The table lists the band gap and lattice parameter a of 7 crystals of space group P6_3mc that contain carbon, calculated with TPSS in VASP 6.6.1. One column is not a calculated result: the mean atomic mass, which is fixed by the formula.

```
crystal  band gap (eV)  mean atomic mass (u)  a (Å)
GePb3C2          0.000                   120   3.96
NbSiC2           0.000                    36   3.20
Si3GeC2          0.000                    30   3.22
HfSi2C3          0.895                    45   3.22
HfSiC2           1.026                    58   3.36
TiSi2C3          1.085                    23   3.15
SiC              1.991                    20   3.08
```

- Looking at the lattice parameter a column, the largest value belongs to GePb3C2 (3.96 Å) and the smallest to SiC (3.08 Å).
- A larger lattice parameter a mostly goes with a higher mean atomic mass in this table.
- Si3GeC2 goes against this tendency. Its lattice parameter a is larger than that of NbSiC2 (3.22 Å against 3.20 Å), yet its mean atomic mass, 30 u, is lower than the 36 u of NbSiC2.